**Formation energy, mean nearest-neighbour distance and density of crystals of space group C2/c that contain oxygen**

We ran SevenNet-0 calculations in SevenNet on 7 crystals of space group C2/c that contain oxygen, and what you see in the table are the resulting formation energy, mean nearest-neighbour distance and density. Keep in mind that the mean atomic mass comes from the formula, not from the calculations.

```
crystal  mean atomic mass (u)  formation energy (eV/atom)  mean nearest-neighbour distance (Å)  density (g/cm³)
SiO2                    20.03                       -2.84                                 1.62            2.111
CO2                     14.67                       -0.81                                 1.38            3.072
GeO2                    34.88                       -1.64                                 1.75            3.474
LiNbO3                  29.57                       -2.46                                 1.95            3.888
SnO2                    50.24                       -1.43                                 1.99            4.997
Cu2PbO2                 73.26                       -0.73                                 1.95            7.855
GaAuO3                  62.94                       -0.84                                 2.01            8.261
```

There's a tendency here. Where the density is higher, the mean nearest-neighbour distance is usually larger as well. Not every crystal fits, though. CO2 has a density of 3.072 g/cm³ against 2.111 g/cm³ for SiO2, but its mean nearest-neighbour distance, at 1.38 Å, is smaller than the 1.62 Å of SiO2. Among these crystals, GaAuO3 has the highest density, 8.261 g/cm³, while SiO2 has the lowest, 2.111 g/cm³.